**Calculated elastic constant C11, maximum zone-centre phonon frequency without LO shift and shear modulus of crystals of space group R-3m**

The table below gathers 13 crystals of space group R-3m and gives their elastic constant C11, maximum zone-centre phonon frequency without LO shift and shear modulus, all calculated with PET-OMAD-S in UPET.

| crystal | C11 (GPa) | max. phonon at Γ, no LO shift (cm⁻¹) | shear modulus (GPa) |
|---|---|---|---|
| Hf3Ge3N8 | 395 | 786 | 123.2 |
| SiPb3S8 | 50 | 369 | 16.8 |
| HfVN2 | 441 | 593 | 140.1 |
| Y4Se3 | 112 | 219 | 32.8 |
| Pb8TeSeS6 | 85 | 215 | 25.3 |
| VAuO2 | 271 | 644 | 24.6 |
| Sc4InN5 | 396 | 640 | 129.4 |
| Cd4TeS3 | 106 | 249 | 29.4 |
| GaHgSe2 | 100 | 177 | 23.1 |
| PtSn3S8 | 72 | 327 | 23.6 |
| ScNbC2 | 423 | 688 | 154.6 |
| Sr2AlCdHg4 | 52 | 136 | 6.8 |
| CuSbS2 | 110 | 267 | 22.0 |

The highest shear modulus in the table belongs to ScNbC2, at 154.6 GPa, while Sr2AlCdHg4 sits at the other end with 6.8 GPa. Broadly speaking, a higher elastic constant C11 goes hand in hand with a higher shear modulus in this table. CuSbS2 and Pb8TeSeS6 go against the tendency: CuSbS2 has the higher elastic constant C11 of the two (110 GPa against 85 GPa), while its shear modulus is lower (22.0 GPa against 25.3 GPa). The 3 crystals in the table that contain nitrogen have a mean shear modulus of 130.9 GPa, compared with 35.9 GPa for the rest.